**Formation energy and volume per atom of crystals that contain carbon from calculation**

For 7 crystals that contain carbon, the formation energy and volume per atom listed here were calculated with SevenNet-0, using SevenNet 0.13.0. The mean atomic mass in the table is not a result of the calculations but follows from the formula.

| crystal | formation energy (eV/atom) | volume per atom (Å³) | mean atomic mass (u) |
|---|---|---|---|
| Ge15C (Amm2) | 0.1454 | 21.8 | 68.84 |
| LaCN2Cl (P2_1/m) | −1.3417 | 16.3 | 42.88 |
| K2La2Si3CO12 (Pm) | −2.4877 | 16.1 | 32.21 |
| TiTaC2 (R3m) | −0.2229 | 13.7 | 63.21 |
| Mn6GaCdC2 (P4/mmm) | −0.0741 | 11.8 | 53.58 |
| NbMoCN (P3m1) | −0.3726 | 10.9 | 53.72 |
| Ti6CN5 (Cmmm) | −1.6635 | 9.7 | 30.77 |

Of the crystals listed, Ge15C has the highest formation energy, 0.1454 eV/atom, and K2La2Si3CO12 the lowest, −2.4877 eV/atom. A higher mean atomic mass is, for the most part, accompanied by a higher formation energy. An exception appears with K2La2Si3CO12 and Ti6CN5. Although K2La2Si3CO12 has the higher mean atomic mass (32.21 u against 30.77 u), its formation energy of −2.4877 eV/atom is lower than the −1.6635 eV/atom of Ti6CN5.